### Calculated work function, surface energy and mean nearest-neighbour distance of films that contain gallium

The table lists work function, surface energy and mean nearest-neighbour distance for 10 films that contain gallium, all calculated with r2SCAN in the unnamed code.

| crystal | crystal structure | film | work function (eV) | surface energy (J/m²) | mean nearest-neighbour distance (Å) |
|---|---|---|---|---|---|
| La2GaIn(110) | P4/mmm | 5.4 Å | 2.8 | 0.8 | 3.2958 |
| Ti3Ga(0001) | P6_3/mmc | 20.7 Å | 4.1 | 2.1 | 2.7831 |
| Sc4GaPt3(11-20) | R-3m | 6.9 Å | 3.7 | 1.3 | 2.7414 |
| GaIn4Bi3As2(100) | I-4m2 | 6.9 Å | 4.3 | 0.4 | 2.7336 |
| ThGaRh(10-10) | P-62m | 6.1 Å | 2.8 | 1.5 | 2.6824 |
| Al3GaIn2As6(100) | C2/m | 20.4 Å | 4.6 | 0.5 | 2.6161 |
| Li2GaAu(110) | F-43m | 10.9 Å | 3.9 | 0.9 | 2.6035 |
| GaPt(001) | P2_13 | 9.9 Å | 4.6 | 1.1 | 2.5488 |
| Ga3Pt2(0001) | P-3m1 | 15.8 Å | 4.5 | 1.2 | 2.5487 |
| GaFe3(311) | Cu3Au type | 4.3 Å | 4.6 | 2.1 | 2.4333 |

As a rule, a larger mean nearest-neighbour distance goes with a smaller work function in this table. Compare Ti3Ga(0001) with ThGaRh(10-10): Ti3Ga(0001) has the larger mean nearest-neighbour distance, 2.7831 Å against 2.6824 Å, and still its work function (4.1 eV) is larger than that of ThGaRh(10-10) (2.8 eV).